Minimum optical phonon frequency, maximum zone-centre phonon frequency without LO shift and mean nearest-neighbour distance of crystals of space group Cm

For 17 crystals of space group Cm the minimum optical phonon frequency, maximum zone-centre phonon frequency without LO shift and mean nearest-neighbour distance were computed with PET-OMat-S, using UPET 0.3.1, and the results are listed below.

```
crystal      min. optical phonon at Γ (cm⁻¹)  max. phonon at Γ, no LO shift (cm⁻¹)  mean nearest-neighbour distance (Å)
Ge2Sb2Te4Se                           -103.1                                   162                                2.795
Sn7Te3Se3S                             -83.6                                   177                                2.898
Ge2SnPb                                 23.7                                   206                                2.723
Fe3Ni3Se4                               66.2                                   254                                2.419
TaNb3Sb2As2                             89.8                                   270                                2.675
SrMg2Al2                                76.0                                   333                                2.893
Co3SiSn3                                84.9                                   345                                2.418
VW4Si7Ge3                               96.1                                   398                                2.596
SiGe                                    60.9                                   467                                2.402
MnCoPt2B2                               97.2                                   515                                2.088
TaW5N6                                  81.1                                   563                                2.199
WMo6C7                                 110.7                                   651                                2.197
YScAlN3                                100.5                                   679                                2.138
Sc3Al3In2N8                           -182.9                                   681                                2.093
NbVMoO6                               -228.4                                   705                                1.983
Si6SnC                                  77.1                                   721                                2.177
Al8Si3C3                                47.2                                   761                                2.152
```

Sn7Te3Se3S has the largest mean nearest-neighbour distance, at 2.898 Å, while NbVMoO6 has the smallest, at 1.983 Å. Crystals with a larger mean nearest-neighbour distance tend to have a lower maximum zone-centre phonon frequency without LO shift, though this is a tendency rather than a strict rule. Si6SnC and MnCoPt2B2 are a case where the trend breaks. Although Si6SnC has the larger mean nearest-neighbour distance, at 2.177 Å versus 2.088 Å, its maximum zone-centre phonon frequency without LO shift is higher, at 721 cm⁻¹ versus 515 cm⁻¹. Any negative phonon frequency in the table corresponds to an imaginary frequency, which means this form of the structure is not stable. These calculations do not show which of the crystals can be made in practice, and some are known only on paper.